Calculated density of states near the Fermi level and maximum shift of a host atom of indium interstitials

The table lists the density of states near the Fermi level and maximum shift of a host atom of 13 indium interstitials, as calculated with PBEsol in VASP.

| crystal | crystal structure | defect | DOS within 0.4 eV of the Fermi level (states/eV per atom) | max. shift of a host atom (Å) |
|---|---|---|---|---|
| InTe | rock salt | In interstitial, cell of 33 atoms | 0.443 | 0.387 |
| GaInTe2 | R-3m | In interstitial, cell of 29 atoms | 0.435 | 2.833 |
| Mg5In | P-62m | In interstitial, cell of 37 atoms | 0.393 | 2.607 |
| In3Bi2Sb | Pmm2 | In interstitial, cell of 25 atoms | 0.384 | 1.585 |
| Mg3In | Cu3Au type | In interstitial, cell of 33 atoms | 0.382 | 0.435 |
| In3Sb2As | P-3m1 | In interstitial, cell of 25 atoms | 0.366 | 0.807 |
| BaIn4 | I4/mmm | In interstitial, cell of 26 atoms | 0.365 | 1.115 |
| Na3In2Ag | Fd-3m | In interstitial, cell of 25 atoms | 0.345 | 2.459 |
| ScAlInAs3 | P3m1 | In interstitial, cell of 25 atoms | 0.312 | 2.196 |
| GaInSbP | R3m | In interstitial, cell of 29 atoms | 0.168 | 2.611 |
| In3As2N | P3m1 | In interstitial, cell of 25 atoms | 0.155 | 1.071 |
| LiInO | P4/mmm | In interstitial, cell of 25 atoms | 0.149 | 1.913 |
| YInN2 | P4/mmm | In interstitial, cell of 33 atoms | 0.119 | 0.753 |

For the In interstitial in InTe a density of states near the Fermi level of 0.443 states/eV per atom was obtained, the highest in the set, and for the In interstitial in YInN2 one of 0.119 states/eV per atom, the lowest. The density of states near the Fermi level does not follow the maximum shift of a host atom in any clear way here. For the In interstitial in Mg5In and the In interstitial in GaInSbP, the maximum shifts of a host atom of 2.607 Å and 2.611 Å are close, whereas the densities of states near the Fermi level, 0.393 states/eV per atom and 0.168 states/eV per atom, are not.